**Table of Poisson's ratio, maximum zone-centre phonon frequency without LO shift, Young's modulus and minimum optical phonon frequency for crystals that contain tellurium**

The table below lists the Poisson's ratio, maximum zone-centre phonon frequency without LO shift, Young's modulus and minimum optical phonon frequency of 12 crystals that contain tellurium, as calculated with PBEsol+D3 in SIESTA 5.4.2.

| crystal | structure | Poisson's ratio | max. phonon at Γ, no LO shift (cm⁻¹) | Young's modulus (GPa) | min. optical phonon at Γ (cm⁻¹) |
|---|---|---|---|---|---|
| Mg4TeSe3 | P-43m | 0.37 | 333.3 | 39 | 68 |
| P2Te2Se | R-3m | 0.23 | 331.3 | 83 | 67 |
| InBiTeSe2 | R3m | 0.34 | 177.0 | 53 | 55 |
| Mg2TeSe | Pmn2_1 | 0.37 | 309.8 | 34 | 43 |
| In2TeSe | R3m | 0.29 | 220.8 | 40 | 37 |
| ZnCdTe2 | R3m | 0.35 | 188.5 | 46 | 35 |
| Cd4TeSe3 | P-43m | 0.39 | 198.6 | 38 | 30 |
| Ga4TeSe2S | P3m1 | 0.25 | 326.8 | 51 | 24 |
| Cd4Te3S | Pmm2 | 0.39 | 278.6 | 34 | 23 |
| In2TeSe | P6_3mc | 0.29 | 222.7 | 40 | 20 |
| Mg2HgTe2Se | I-4m2 | 0.39 | 284.0 | 29 | 18 |
| GaIn3Te4 | P3m1 | 0.26 | 249.3 | 34 | 17 |

Of the crystals in the table, P2Te2Se had the highest Young's modulus, at 83 GPa, and Mg2HgTe2Se the lowest, at 29 GPa. The table showed a tendency for the Poisson's ratio to be lower in crystals where the Young's modulus was higher. This tendency did not hold for ZnCdTe2 and GaIn3Te4. Although ZnCdTe2 had the higher Young's modulus (46 GPa against 34 GPa), its Poisson's ratio of 0.35 was higher than the 0.26 of GaIn3Te4. A mean Young's modulus of 34 GPa was found for the 3 crystals that contain magnesium, against 47 GPa for the rest.